Volume per atom and density for a set of crystals that contain erbium

For 13 crystals that contain erbium, volume per atom and density were computed at the SevenNet-l3i5 level using SevenNet and are summarized in the table. Mean atomic masses are derived from the formulae and do not result from the calculations.

```
crystal                mean atomic mass (u)  volume per atom (Å³)  density (g/cm³)
ErNbO4 (I-4m2)                        54.03                 14.96             6.00
ErAgSO (I-4m2)                        80.80                 17.89             7.50
ErYCu2 (Heusler)                      95.81                 20.64             7.71
ErTaO4 (I-4m2)                        68.70                 14.79             7.71
ErS (rock salt)                       99.66                 20.41             8.11
ErSb (rock salt)                     144.51                 29.17             8.23
ErH2 (fluorite)                       56.43                 11.25             8.33
ErYAg6 (R-3m)                        112.92                 20.83             9.00
ErNbMo4 (F-43m)                      107.33                 18.10             9.85
ErZnPb (half-Heusler)                146.61                 24.44             9.96
ErRh3C (Pm-3m)                        97.60                 14.49            11.19
ErTl3 (Cu3Au type)                   195.10                 27.00            12.00
ErPt5 (P6/mmm)                       190.44                 18.41            17.17
```

The volume per atom of ErSb, 29.17 Å³, is the maximum of the set. The minimum, 11.25 Å³, belongs to ErH2. The data show a general trend of mean atomic mass rising with volume per atom. ErYCu2 deviates from this trend: its volume per atom (20.64 Å³) exceeds that of ErNbMo4 (18.10 Å³), yet its mean atomic mass (95.81 u) is lower than that of ErNbMo4 (107.33 u). Another exception concerns ErYAg6 and ErPt5. Although ErYAg6 has the larger volume per atom of the two (20.83 Å³ against 18.41 Å³), the mean atomic mass of ErYAg6 is lower (112.92 u against 190.44 u).